The table below lists the calculated lattice parameter c and Fermi velocity of 7 crystals of space group P4/mmm that contain fluorine, obtained with PBEsol in Quantum ESPRESSO 7.5.

```
crystal   c (Å)  mean Fermi velocity (×10⁵ m/s)
CuGePF   4.4186                           11.26
CuPbPF   4.5529                           10.47
Pb2SbF   4.2254                            5.45
NbSF2    4.6824                            5.01
NbSeF2   4.9329                            4.94
NbTeF2   5.3829                            4.65
NbOF2    3.8393                            4.39
```

We find no consistent pattern linking the Fermi velocity to the lattice parameter c in this table. The series NbOF2 4.39 ×10⁵ m/s, NbSF2 5.01 ×10⁵ m/s, NbSeF2 4.94 ×10⁵ m/s, NbTeF2 4.65 ×10⁵ m/s shows no steady trend in the Fermi velocity as one element moves down its group.